## Density and mean nearest-neighbour distance across crystals of space group R3m that contain antimony

The numbers below are calculated, not measured. They give density and mean nearest-neighbour distance for 12 crystals of space group R3m that contain antimony, from vdW-DF-C09 runs in SIESTA. The mean atomic mass only depends on the formula. It isn't one of the calculated values.

```
crystal     density (g/cm³)  mean nearest-neighbour distance (Å)  mean atomic mass (u)
BiSbTe3                 7.1                                 3.09                   143
InSbTe3                 6.6                                 3.00                   124
InSbTe2Se               6.4                                 2.94                   114
GaSbTe3                 6.6                                 2.92                   115
AlSbTe3                 6.0                                 2.89                   106
AlGaIn2Sb4              5.2                                 2.72                   102
Ga3InSb4                5.5                                 2.69                   101
In8SbAs2P5              5.0                                 2.59                    84
Ga5SbAs4                5.2                                 2.49                    77
Al8SbAs2P5              3.0                                 2.41                    40
Ga8SbAs2P5              4.6                                 2.40                    62
AlSbAsP                 4.4                                 2.40                    64
```

If you sort by mean nearest-neighbour distance, the mean atomic mass mostly rises along with it. A larger mean nearest-neighbour distance tends to mean a higher mean atomic mass. It doesn't hold for every pair. Al8SbAs2P5 has a mean nearest-neighbour distance of 2.41 Å and AlSbAsP one of 2.40 Å. Still, the mean atomic mass of Al8SbAs2P5 (40 u) is lower than that of AlSbAsP (64 u). In Al8SbAs2P5 2.41 Å, Ga8SbAs2P5 2.40 Å, In8SbAs2P5 2.59 Å, one element is replaced by the next one down its group. The mean nearest-neighbour distance goes up at some steps and down at others. These calculations do not show whether all of these crystals can be made. Some exist only on paper.